**Calculated basal-plane Drude plasma energy, elastic constant C11 and formation energy of crystals of space group P4/mmm**

This table collects basal-plane Drude plasma energy, elastic constant C11 and formation energy for 11 crystals of space group P4/mmm, each calculated with PBEsol in VASP 6.6.1.

```
crystal   basal-plane Drude plasma energy (eV)  C11 (GPa)  formation energy (eV/atom)
Y3Zn2Ag                                  3.361         99                     -0.3584
NbMoSi4                                  4.156        321                     -0.5818
Cu2AgIr                                  6.271        345                      0.1742
TaMo3                                    7.772        464                     -0.1265
Ta2VMo3                                  7.955        404                     -0.1439
Ta2NbMo3                                 8.103        416                     -0.1731
Ti2InW                                   3.972        247                     -0.2110
LiInPt2                                  6.695        214                     -0.5945
FePd                                     6.575        365                     -0.0335
RhW                                      7.429        654                     -0.1822
Ti3Cu2W                                  4.377        214                     -0.0502
```

The highest basal-plane Drude plasma energy in the table belongs to Ta2NbMo3, at 8.103 eV, and the lowest to Y3Zn2Ag, at 3.361 eV. On the whole, basal-plane Drude plasma energy follows elastic constant C11: where the elastic constant C11 is higher, the basal-plane Drude plasma energy tends to be higher. Compare NbMoSi4 with LiInPt2. NbMoSi4 has the higher elastic constant C11, 321 GPa against 214 GPa, and still its basal-plane Drude plasma energy of 4.156 eV is lower than the 6.695 eV of LiInPt2. Likewise, RhW has a higher elastic constant C11 than Ta2VMo3, 654 GPa compared with 404 GPa, while its basal-plane Drude plasma energy is lower, with 7.429 eV for RhW and 7.955 eV for Ta2VMo3. For the 3 entries that contain tantalum, the mean basal-plane Drude plasma energy comes to 7.943 eV, while the rest come to 5.354 eV.